### Crystals that contain zirconium: volume per atom and formation energy

The table lists volume per atom and formation energy for 12 crystals that contain zirconium, calculated with MACE-MPA-0+D3(BJ) in MACE 0.3.16. The mean atomic mass is given by the formula rather than calculated.

```
crystal     structure  mean atomic mass (u)  volume per atom (Å³)  formation energy (eV/atom)
CaZrO3            R-3                    36                  13.9                       -3.48
Zr3TiO8         I-42m                    37                  11.3                       -3.48
ZrTiS4         P2_1/m                    45                  18.5                       -1.46
Sr2ZrSnO6        Pmm2                    48                  14.1                       -2.95
Zr3HfO8         I-42m                    48                  11.4                       -3.61
ZrHf2SiO8       I-4m2                    50                  12.1                       -3.34
ZrHfTi2S8        Pmm2                    52                  21.4                       -1.40
ZrHf2SnO8       I-42m                    58                  11.4                       -3.22
BaSrZrHfO6        I-4                    59                  14.4                       -3.55
ZrTiSe2S2        P3m1                    60                  21.6                       -1.37
ZrPtS4           P3m1                    69                  20.6                       -1.02
Zr3HfSe8        P-4m2                    90                  23.2                       -1.10
```

Sorting by formation energy roughly sorts by volume per atom as well, with larger volumes per atom mostly among crystals of higher formation energy. The tendency fails for ZrHf2SnO8 compared with BaSrZrHfO6. Its formation energy is higher (-3.22 eV/atom against -3.55 eV/atom), but its volume per atom is smaller (11.4 Å³ against 14.4 Å³).

Compared with ZrTiSe2S2, ZrPtS4 too combines a higher formation energy (-1.02 eV/atom against -1.37 eV/atom) with a smaller volume per atom (20.6 Å³ against 21.6 Å³). If the table is split, the 7 crystals that contain oxygen come to a mean formation energy of -3.38 eV/atom, the rest to -1.27 eV/atom.